Change in volume per atom, density of states near the Fermi level and distance to the site's neighbours for a set of cadmium-doped crystals

The table below lists change in volume per atom, density of states near the Fermi level and distance to the site's neighbours for 15 cadmium-doped crystals, all calculated at the PBEsol level with the unnamed plane-wave code.

```
crystal   crystal structure                      defect  change in volume (%)  DOS within 0.4 eV of the Fermi level (states/eV per atom)  mean distance to neighbours (Å)
MnB2                 P6/mmm  Cd-doped, cell of 24 atoms                 6.465                                                      0.345                            2.377
CaPbH4               Pmn2_1  Cd-doped, cell of 24 atoms                 2.201                                                      0.032                            2.460
MoP2                 Cmc2_1  Cd-doped, cell of 36 atoms                 2.097                                                      0.241                            2.639
Pd2Si                  Pnma  Cd-doped, cell of 24 atoms                 2.049                                                      0.231                            2.589
GaAl3As4              P-3m1  Cd-doped, cell of 32 atoms                 1.342                                                      0.339                            2.740
Ge                  diamond  Cd-doped, cell of 32 atoms                 1.239                                                      0.175                            2.552
AlPt3            Cu3Au type  Cd-doped, cell of 32 atoms                 1.080                                                      0.628                            2.801
Al3Ru2               I4/mmm  Cd-doped, cell of 45 atoms                 0.983                                                      0.354                            2.813
Ga3Sn                    Cm  Cd-doped, cell of 32 atoms                 0.826                                                      0.304                            2.876
TiAl                 P4/mmm  Cd-doped, cell of 32 atoms                 0.715                                                      0.910                            2.873
Ti3AlC                Pm-3m  Cd-doped, cell of 35 atoms                 0.471                                                      0.644                            2.973
Th3In5                 Cmcm  Cd-doped, cell of 32 atoms                -0.127                                                      0.563                            3.230
InNi              CsCl type  Cd-doped, cell of 32 atoms                -0.208                                                      0.494                            2.717
BaIn9Ir2             P6/mmm  Cd-doped, cell of 24 atoms                -0.458                                                      0.235                            3.130
FeBi2                I4/mcm  Cd-doped, cell of 24 atoms                -1.488                                                      0.894                            3.307
```

For change in volume per atom, the range runs from -1.488 % for Cd-doped FeBi2 up to 6.465 % for Cd-doped MnB2. Where the change in volume per atom is larger, the distance to the site's neighbours is usually smaller. For Cd-doped Ga3Sn and Cd-doped InNi, things go the other way: Cd-doped Ga3Sn leads in change in volume per atom with 0.826 % against -0.208 %, but its distance to the site's neighbours is larger, at 2.876 Å compared with 2.717 Å. In the comparison of Cd-doped MoP2 with Cd-doped Ge, we found a further exception. Here Cd-doped MoP2 has the larger change in volume per atom (2.097 % versus 1.239 % for Cd-doped Ge), and still its distance to the site's neighbours is larger (2.639 Å versus 2.552 Å). Of the crystals listed, 3 contain indium. Their mean change in volume per atom is -0.264 %, while the remaining ones average 1.498 %.